Here we turn to 6 crystals with the cubic Laves structure that contain niobium. Their lattice parameter a and Young's modulus, as listed in the table, come from calculations with PET-OMat-S performed in UPET.

```
crystal   a (Å)  Young's modulus (GPa)
NbOs2    7.3082                    253
ZrNb2    7.8779                     58
NbRu2    7.2224                    226
NbMo2    7.4584                     98
NbCo2    6.7203                    282
TaNb2    7.6834                    100
```

Of the crystals listed, ZrNb2 has the largest lattice parameter a, at 7.8779 Å, and NbCo2 the smallest, at 6.7203 Å. Where the lattice parameter a is larger, the Young's modulus is usually lower. Counter to this trend, the lattice parameter a of NbOs2 (7.3082 Å) is larger than that of NbRu2 (7.2224 Å), and yet the Young's modulus of NbOs2 (253 GPa) is higher than that of NbRu2 (226 GPa).